The table lists the mean nearest-neighbour distance and band gap of 21 films that contain magnesium, calculated with PBE in VASP 6.6.1.

```
crystal,crystal structure,film,mean nearest-neighbour distance (Å),band gap (eV)
BaMgC2O6(11-20),R-3m,5.1 Å,1.50,3.926
MgO(0001),P6_3/mmc,6.3 Å,2.03,3.269
MgGeO3(001),C2/m,17.8 Å,1.87,2.488
Mg3Te2Se(10-10),P6_3mc,7.8 Å,2.65,2.248
MgCdTe2(11-20),R3m,9.3 Å,2.79,1.855
Mg2ZnSnO4(001),–,"9 Å, Sn at the surface",2.11,1.830
MgHgS2(11-20),R3m,8.3 Å,2.44,1.708
Mg2Zn2HgTe5(11-20),R3m,9.0 Å,2.70,1.552
MgCdSe2(10-10),P6_3mc,7.5 Å,2.54,1.417
MgZn4Te4Se(100),Imm2,6.5 Å,2.60,1.400
Mg2PCl(11-20),P3m1,5.9 Å,2.48,1.109
NaMgAs(001),P4/nmm,7.2 Å,2.90,1.028
Mg2AgAu(111),–,"7 Å, Mg at the surface",2.92,0.000
Ca2LiMg(110),Heusler,5.6 Å,3.26,0.000
Mg5Cd(010),C2/m,4.8 Å,3.05,0.000
Mg3Au(0001),P6_3/mmc,12.8 Å,2.77,0.000
MgCd(110),–,"8 Å, Cd at the surface",2.98,0.000
Mg2ZnCuO4(001),–,"9 Å, Cu at the surface",2.12,0.000
MgCuSn(110),half-Heusler,8.8 Å,2.67,0.000
MgAl(10-10),R-3m,3.5 Å,2.86,0.000
LaMgAlAu(110),F-43m,10.2 Å,2.94,0.000
```

For MgCdTe2(11-20) and Mg3Au(0001), the mean nearest-neighbour distance is almost the same (2.79 Å versus 2.77 Å), whereas the band gap differs clearly (1.855 eV versus 0.000 eV). Mean nearest-neighbour distance and band gap are negatively correlated in this set: crystals whose mean nearest-neighbour distance is larger mostly have a smaller band gap. MgCdTe2(11-20) and Mg2ZnCuO4(001) run counter to this tendency. With 2.79 Å, MgCdTe2(11-20) has a larger mean nearest-neighbour distance than Mg2ZnCuO4(001) with 2.12 Å, but a larger band gap: 1.855 eV compared with 0.000 eV. The comparison of NaMgAs(001) with MgCuSn(110) also departs from the trend. Although the mean nearest-neighbour distance of NaMgAs(001) is larger (2.90 Å compared with 2.67 Å), its band gap of 1.028 eV is larger than the 0.000 eV found for MgCuSn(110). Among the entries, 5 crystals contain oxygen. Their mean band gap is 2.303 eV, against 0.770 eV for the rest of the table.